**A look at maximum zone-centre phonon frequency without LO shift, density, formation energy and volume per atom in crystals that contain zirconium**

Here are 12 crystals that contain zirconium with their maximum zone-centre phonon frequency without LO shift, density, formation energy and volume per atom. Every value comes from a PET-OMat-S calculation run in UPET.

| crystal | structure | max. phonon at Γ, no LO shift (cm⁻¹) | density (g/cm³) | formation energy (eV/atom) | volume per atom (Å³) |
|---|---|---|---|---|---|
| ZrWSe8 | P422 | 237.5 | 6.534 | −0.491 | 23.048 |
| ZrAg5 | F-43m | 274.6 | 9.265 | 0.069 | 18.835 |
| ZrNiPt2Ge4 | Pm | 240.8 | 10.092 | −0.409 | 17.083 |
| ZrTa3Si3Ge | Pm | 430.6 | 10.082 | −0.455 | 16.284 |
| ZrTiCu2 | Pmma | 238.9 | 6.876 | −0.072 | 16.071 |
| ZrTi3Si4 | Pmm2 | 386.1 | 4.578 | −0.525 | 15.742 |
| ZrHf2MoC4 | C2/m | 689.7 | 10.245 | −0.729 | 11.998 |
| ZrTi2CN2 | I4mm | 643.3 | 5.822 | −1.482 | 10.791 |
| Zr3Ti4N7 | Immm | 541.5 | 6.197 | −1.748 | 10.780 |
| ZrTi2Nb2N5 | Imm2 | 556.2 | 6.857 | −1.431 | 10.723 |
| ZrVMoN3 | Imm2 | 789.3 | 7.233 | −0.818 | 10.718 |
| ZrTiW2N4 | Pmm2 | 620.2 | 11.085 | −0.845 | 10.538 |

A larger volume per atom mostly comes with a lower maximum zone-centre phonon frequency without LO shift. Compare ZrHf2MoC4 with ZrTi2Nb2N5. ZrHf2MoC4 has a larger volume per atom, 11.998 Å³ against 10.723 Å³, and still its maximum zone-centre phonon frequency without LO shift, at 689.7 cm⁻¹, is higher than that of ZrTi2Nb2N5, at 556.2 cm⁻¹. A further case involves ZrAg5 and ZrTiCu2: although ZrAg5 has the larger volume per atom, 18.835 Å³ to the 16.071 Å³ of ZrTiCu2, the maximum zone-centre phonon frequency without LO shift of ZrAg5 is higher, 274.6 cm⁻¹ against 238.9 cm⁻¹. On average, the maximum zone-centre phonon frequency without LO shift is 630.1 cm⁻¹ for the 5 crystals that contain nitrogen and 356.9 cm⁻¹ for the others.